### Mean nearest-neighbour distance, density and band gap in a set of crystals of space group I-42m

The table lists 9 crystals of space group I-42m with their mean nearest-neighbour distance, density and band gap, calculated with r2SCAN in VASP.

| crystal | mean nearest-neighbour distance (Å) | density (g/cm³) | band gap (eV) |
|---|---|---|---|
| KLaNb2O6 | 2.1540 | 5.9 | 0.0 |
| MgGa2SiAs4 | 2.4146 | 4.4 | 1.2 |
| BaNbAl2O6 | 2.0169 | 6.0 | 0.0 |
| BaZrAl2O6 | 2.0173 | 5.9 | 3.4 |
| RbV2SbO6 | 2.0576 | 5.9 | 0.0 |
| Cu2HgPbS4 | 2.3711 | 6.2 | 0.0 |
| ZrHf2GeO8 | 1.9417 | 8.3 | 4.8 |
| MgGa2Se4 | 2.4507 | 4.5 | 1.7 |
| Ga4Sb3As | 2.5461 | 5.5 | 0.4 |

Sorting the crystals by band gap gives no clear pattern in their density.